## Crystals that contain lanthanum: minimum direct gap and effective electron mass

Calculated here with r2SCAN in VASP: minimum direct gap and effective electron mass of 10 crystals that contain lanthanum, one row per crystal. Before these calculations, all crystal structures had been relaxed with PBEsol. The mean atomic mass follows from the formula alone and is not an output of the runs.

```
crystal             minimum direct gap (eV)  electron mass (mₑ)  mean atomic mass (u)
LaY3O6 (P3m1)                          4.80                 1.0                    50
NaLaHf2O6 (P4/mmm)                     4.35                 0.8                    61
La2YScO6 (Amm2)                        4.15                 1.0                    51
La2O3 (Ia-3)                           4.09                 0.7                    65
LaLuSc2O6 (P-3m1)                      3.57                 0.9                    50
La2ScAlO6 (P4/mmm)                     3.41                 0.6                    45
NaLaSn2O6 (P4/mmm)                     2.98                 0.2                    50
LaSc2BiO6 (P-3m1)                      2.58                 0.5                    53
LaSb3O9 (C222_1)                       2.16                 0.5                    50
NaLaMg4Bi4 (P2/m)                      0.76                 0.3                   110
```

At the top of the range sits LaY3O6, with a minimum direct gap of 4.80 eV. NaLaMg4Bi4 is at the bottom with 0.76 eV. Set side by side, minimum direct gap and effective electron mass mostly move in the same direction, a larger minimum direct gap going with a larger effective electron mass. Compared with LaSb3O9, NaLaSn2O6 has a larger minimum direct gap, 2.98 eV against 2.16 eV, and nevertheless a smaller effective electron mass, 0.2 mₑ against 0.5 mₑ.